## Table of calculated formation energy and volume per atom for crystals of four elements

The formation energy and volume per atom reported here for 16 crystals of four elements are calculated values. They were obtained with Quantum ESPRESSO, using PBEsol.

```
crystal             formation energy (eV/atom)  volume per atom (Å³)
Ga2InBP4 (Pm)                            -0.17                  18.9
CaZrCd4Sb4 (P2/m)                        -0.22                  26.3
AlInAsP (P3m1)                           -0.33                  24.1
ScAlInAs3 (Imm2)                         -0.44                  26.2
Al2GaInS6 (P-3m1)                        -0.74                  19.6
Li5HfAs2N (P4/mmm)                       -0.80                  14.6
ZnCoPb2O4 (P4/mmm)                       -0.89                  14.7
Ta2NbV3N6 (P31m)                         -0.96                  11.6
KGaTeO (Pmm2)                            -1.04                  25.2
Zr3HfCr2N6 (P-3m1)                       -1.19                  11.0
Ca4LiB3N6 (Im-3m)                        -1.24                  12.5
SiGeSnO6 (P2)                            -1.91                  17.3
Li6NbAsO8 (P2)                           -2.17                   8.9
SrMoSnO6 (P312)                          -2.18                  14.3
LiTa2AgO6 (R-3)                          -2.38                  11.4
Ba2TiSnO6 (P4/mmm)                       -2.76                  13.3
```

In general, a higher formation energy is accompanied by a larger volume per atom. An exception to this trend is Ta2NbV3N6: its formation energy is higher than that of SiGeSnO6 (-0.96 eV/atom vs -1.91 eV/atom), yet its volume per atom is smaller (11.6 Å³ vs 17.3 Å³). With 26.3 Å³, CaZrCd4Sb4 has the largest volume per atom of all crystals in the table, whereas the volume per atom of Li6NbAsO8 is smallest, at 8.9 Å³.